The table lists the density of states near the Fermi level and Fermi velocity of 6 crystals of space group P6_3/mmc, calculated with WC in FLEUR MaX-R8.1. The crystal structures were relaxed with PBEsol before these calculations.

```
crystal  DOS within 0.2 eV of the Fermi level (states/eV per atom)  mean Fermi velocity (×10⁵ m/s)
MoC                                                          0.379                           4.008
Al                                                           0.401                          13.003
NbP                                                          0.497                           4.330
Co                                                           0.901                           3.217
FeSi                                                         1.092                           2.774
La                                                           1.548                           2.975
```

La has the highest density of states near the Fermi level in the table, 1.548 states/eV per atom, and MoC has the lowest density of states near the Fermi level, 0.379 states/eV per atom. There is a tendency for the Fermi velocity to be lower when the density of states near the Fermi level is higher. Al and MoC go against this tendency. Al has the higher density of states near the Fermi level (0.401 states/eV per atom against 0.379 states/eV per atom), yet its Fermi velocity is higher: 13.003 ×10⁵ m/s against 4.008 ×10⁵ m/s.